### Sheets that contain tellurium compared by ionisation energy, minimum direct gap and electron affinity

Below are 7 sheets that contain tellurium with their ionisation energy, minimum direct gap and electron affinity, as calculated using SIESTA with vdW-DF-cx. Relaxation of the crystal structures had been carried out with PBE+D3(BJ) beforehand.

```
crystal	form	ionisation energy (eV)	minimum direct gap (eV)	electron affinity (eV)
MoTeS	2 layers	5.836	1.425	5.00
BiSbTeSe2	2 layers	5.411	0.582	4.85
Sc2Te3	2 layers	5.194	1.001	4.85
Bi2Te2Se	parallel, Te over Se	5.137	0.606	4.59
Bi2Te3	3 layers	4.907	0.511	4.40
Sb2Te3	3 layers	4.613	0.314	4.30
Ga2TeSe	2 layers	4.965	1.141	3.87
```

As a general tendency, a larger minimum direct gap goes with a higher ionisation energy in this table. Compare Ga2TeSe with BiSbTeSe2. The minimum direct gap of Ga2TeSe is larger (1.141 eV against 0.582 eV), yet its ionisation energy (4.965 eV) is lower than that of BiSbTeSe2 (5.411 eV).